In the table, 7 crystals of space group Pmm2 appear with their Debye temperature, Poisson's ratio, longitudinal speed of sound and shear modulus. Each value was calculated with PET-MAD-S 1.6 in UPET 0.3.1.

| crystal | elastic Debye temperature (K) | Poisson's ratio | longitudinal speed of sound (km/s) | shear modulus (GPa) |
|---|---|---|---|---|
| Hg4TeSe3 | 133.1 | 0.373 | 2.77 | 12 |
| Cd4TeSe3 | 173.1 | 0.352 | 3.38 | 14 |
| Al4BiSb3 | 252.4 | 0.274 | 4.25 | 26 |
| Zn4TeSe3 | 263.5 | 0.284 | 4.17 | 28 |
| CdGeCS | 343.4 | 0.316 | 5.20 | 39 |
| HfNbN2 | 617.6 | 0.202 | 6.90 | 195 |
| Zr2HfTiN4 | 655.2 | 0.211 | 7.38 | 170 |

At one end of the range stood Zr2HfTiN4, with a longitudinal speed of sound of 7.38 km/s, the highest longitudinal speed of sound in the table. At the other end stood Hg4TeSe3, with 2.77 km/s. On the whole, the Debye temperature was higher where the longitudinal speed of sound was higher. Comparing Al4BiSb3 with Zn4TeSe3 gave a counterexample. The longitudinal speed of sound of Al4BiSb3, 4.25 km/s, was higher than that of Zn4TeSe3, 4.17 km/s, whereas its Debye temperature, 252.4 K, was lower than the 263.5 K found for Zn4TeSe3.